Calculations with WC in Quantum ESPRESSO gave the gap between filled and empty levels and maximum atomic spin moment of 16 point defects in crystals that contain oxygen, which are collected in this table. All crystals were taken in structures that had already been relaxed with PBEsol.

\begin{tabular}{lrrrr}
\hline
crystal & crystal structure & defect & gap between filled and empty levels (eV) & max. spin moment of an atom (μB) \\
\hline
HfO2 & P2\_1/c & 12.5\% F & 0.09 & 0.080 \\
La2Si3N4O3 & P-42\_1m & 8.33\% B & 0.20 & 0.125 \\
LiAlO2 & P3m1 & Pb-doped, cell of 36 atoms & 0.00 & 0.164 \\
Sr2TiO4 & Immm & Sr vacancy, −0.75\% biaxial strain in the (100) plane, cell of 34 atoms & 0.00 & 0.192 \\
SiO2 & C2 & 25\% Sb & 0.43 & 0.206 \\
Si2N2O & Cmc2\_1 & 16.7\% P & 0.82 & 0.315 \\
SnO2 & P4\_2/mnm & F interstitial, cell of 25 atoms & 0.57 & 0.340 \\
Ca6PtO8 & Fm-3m & Li interstitial, cell of 31 atoms & 0.15 & 0.365 \\
Ga2O3 & C2/m & 25\% Hg & 0.00 & 0.420 \\
Ta2O5 & Cmmm & 5\% N & 0.69 & 0.562 \\
MgZnO2 & P4/mmm & F interstitial, cell of 33 atoms & 0.63 & 0.565 \\
Na2SeO3 & P321 & Se vacancy, cell of 35 atoms & 0.00 & 0.566 \\
HfGeO4 & I4\_1/a & Hf vacancy, cell of 23 atoms & 0.00 & 0.639 \\
Li2MgMn3O8 & R-3m & O vacancy (next to 1 Li and 3 Mn), cell of 27 atoms & 0.00 & 2.427 \\
Li2AlFeO4 & Pmn2\_1 & Fe-on-Al antisite, cell of 32 atoms & 0.83 & 3.578 \\
TiMnO3 & R3c & Mn vacancy, cell of 39 atoms & 0.15 & 3.758 \\
\hline
\end{tabular}

Within this table, no clear connection was found between the maximum atomic spin moment of a crystal and its gap between filled and empty levels.